**Crystals of space group R-3m that contain boron, calculated volume per atom and density**

The table lists the volume per atom and density of 10 crystals of space group R-3m that contain boron, calculated with PBE in VASP. The mean atomic mass is not a calculated result. It follows from the formula.

| crystal | mean atomic mass (u) | volume per atom (Å³) | density (g/cm³) |
|---|---|---|---|
| Mg2PtB6 | 34.3 | 13.65 | 4.2 |
| B6Se | 20.5 | 12.42 | 2.7 |
| HfB2 | 66.7 | 11.74 | 9.4 |
| B3As2 | 36.5 | 11.56 | 5.2 |
| B2P | 17.5 | 10.39 | 2.8 |
| NaB3 | 13.9 | 9.85 | 2.3 |
| HfB3N | 45.0 | 9.59 | 7.8 |
| PdB3 | 34.7 | 9.13 | 6.3 |
| NaB6 | 12.5 | 7.52 | 2.8 |
| B2O | 12.5 | 6.66 | 3.1 |

- Mean atomic mass and density tend to rise together in this table.
- An exception: B6Se, with mean atomic mass 20.5 u, has a density of 2.7 g/cm³, while B2O, with mean atomic mass 12.5 u, has 3.1 g/cm³. So B6Se has the higher mean atomic mass, but its density is lower.
- Although the atoms of B6Se are heavier, it is less dense than B2O, since each atom occupies more volume, 12.42 Å³ against 6.66 Å³.
- Density ranges from 2.3 g/cm³ for NaB3 to 9.4 g/cm³ for HfB2.